Listed below are 10 single layers together with their electron affinity and band gap, each obtained from a PBE calculation in VASP.

```
crystal     electron affinity (eV)  band gap (eV)
Zn2Br3Cl                      3.57           3.51
BaSn2PbF8                     1.64           4.37
Ga2In2TeS3                    4.42           1.09
SnPbBr4                       4.31           2.23
W3MoS8                        4.00           1.75
Zr2PtSnSe8                    5.17           0.43
AlHS2                         3.42           2.02
NbInS4                        5.91           0.22
Zr2HfS6                       5.22           1.21
V2Sn3O8                       3.46           2.18
```

Taken as a whole, the table suggests that a smaller electron affinity usually accompanies a larger band gap. An exception is Zn2Br3Cl compared with AlHS2: although the band gap of Zn2Br3Cl is larger (3.51 eV against 2.02 eV), its electron affinity is larger (3.57 eV against 3.42 eV).